**Calculated band gaps of crystals of space group P-3**

This table brings together the band gaps of 6 crystals of space group P-3. The numbers come from calculations with LDA in GPAW 26.7.0. All calculations start from structures relaxed earlier with PBEsol. One column, the mean atomic mass, is simply worked out from the formula rather than calculated.

\begin{tabular}{lrr}
\hline
crystal & band gap (eV) & mean atomic mass (u) \\
\hline
CsSbP2O8 & 3.1 & 37.05 \\
Na2SnAs2S6 & 0.8 & 46.08 \\
K3NaSe2O6 & 4.3 & 32.85 \\
K3NaTe2O6 & 3.4 & 40.96 \\
Tl2SnAs2S6 & 0.9 & 79.06 \\
K2SnAs2S6 & 1.1 & 49.01 \\
\hline
\end{tabular}

As a rule, though not without exceptions, a crystal with a higher mean atomic mass in this table has a smaller band gap. Not every crystal fits, though. K3NaTe2O6 has a mean atomic mass of 40.96 u against 37.05 u for CsSbP2O8, but its band gap, at 3.4 eV, is larger than the 3.1 eV of CsSbP2O8. At the top of the range, the band gap of K3NaSe2O6 is largest, at 4.3 eV. At the bottom sits Na2SnAs2S6, with 0.8 eV. Averaged over the 3 crystals that contain sulfur, the band gap is 0.9 eV. For the others it is 3.6 eV.

The calculations cover every crystal listed, but they don't show whether each one can be made, and some exist only on paper so far.